Crystals of three elements and their calculated density, density of states near the Fermi level and mean nearest-neighbour distance

The table gives the density, density of states near the Fermi level and mean nearest-neighbour distance calculated for 6 crystals of three elements. The calculations were performed with GPAW at the PBEsol level.

| crystal | density (g/cm³) | DOS within 0.2 eV of the Fermi level (states/eV per atom) | mean nearest-neighbour distance (Å) |
|---|---|---|---|
| Al4CoCu (P4/mmm) | 4.172 | 0.5 | 2.4474 |
| GaIn2Se3 (P-3m1) | 6.444 | 0.4 | 2.8339 |
| LaInN2 (P4/mmm) | 7.442 | 0.3 | 2.4633 |
| Hf2CO (R-3m) | 13.310 | 0.3 | 2.2611 |
| TiMoC (I-4m2) | 6.827 | 0.6 | 2.0335 |
| ZrHfIn6 (I4mm) | 9.275 | 0.3 | 3.0203 |

Of all entries, Hf2CO shows the highest density (13.310 g/cm³) and Al4CoCu the lowest (4.172 g/cm³). A higher density is generally accompanied by a lower density of states near the Fermi level, although the trend is not strict. This tendency does not hold for TiMoC and Al4CoCu. Although TiMoC has the higher density of the two (6.827 g/cm³ against 4.172 g/cm³), its density of states near the Fermi level, 0.6 states/eV per atom, is higher than that of Al4CoCu, 0.5 states/eV per atom.